For 6 films with (100) faces, the mean nearest-neighbour distance and surface energy were calculated with SevenNet-l3i5, using SevenNet, and are collected in the table.

| crystal | crystal structure | film | mean nearest-neighbour distance (Å) | surface energy (J/m²) |
|---|---|---|---|---|
| MgAg2GeTe4(100) | I-42m | 15.8 Å | 2.700 | 0.286 |
| GaPO4(100) | I-4 | 7.4 Å | 1.595 | 0.857 |
| ZrGa3(100) | I4/mmm | 5.9 Å | 2.780 | 1.250 |
| RbO(100) | Immm | 6.2 Å | 2.163 | 0.385 |
| AlIn2As3(100) | I-4m2 | 8.4 Å | 2.576 | 0.486 |
| TiIrO4(100) | I-4m2 | 3.9 Å | 1.866 | 0.524 |

ZrGa3(100) shows the largest mean nearest-neighbour distance of the table and GaPO4(100) the smallest. Across the table, the mean nearest-neighbour distance shows no clear dependence on the surface energy.